Calculated volume per atom and formation energy of crystals of space group P-6m2

The table below lists the volume per atom and formation energy of 7 crystals of space group P-6m2, as calculated with PBE in VASP.

```json
[
  {"crystal": "AlCo3", "volume per atom (Å³)": 11.55, "formation energy (eV/atom)": -0.0822},
  {"crystal": "TaCr5N6", "volume per atom (Å³)": 8.63, "formation energy (eV/atom)": -0.5402},
  {"crystal": "In2SbP3", "volume per atom (Å³)": 22.03, "formation energy (eV/atom)": 0.1448},
  {"crystal": "TaRuN2", "volume per atom (Å³)": 10.73, "formation energy (eV/atom)": -0.0569},
  {"crystal": "VAu2CS", "volume per atom (Å³)": 17.06, "formation energy (eV/atom)": 0.6368},
  {"crystal": "BeIn2P2S", "volume per atom (Å³)": 23.30, "formation energy (eV/atom)": -0.0195},
  {"crystal": "Y2MgGeS6", "volume per atom (Å³)": 23.71, "formation energy (eV/atom)": -1.2233}
]
```

The highest formation energy in the table was that of VAu2CS (0.6368 eV/atom), and the lowest was that of Y2MgGeS6 (-1.2233 eV/atom). No clear relation between the formation energy and the volume per atom was apparent in this table.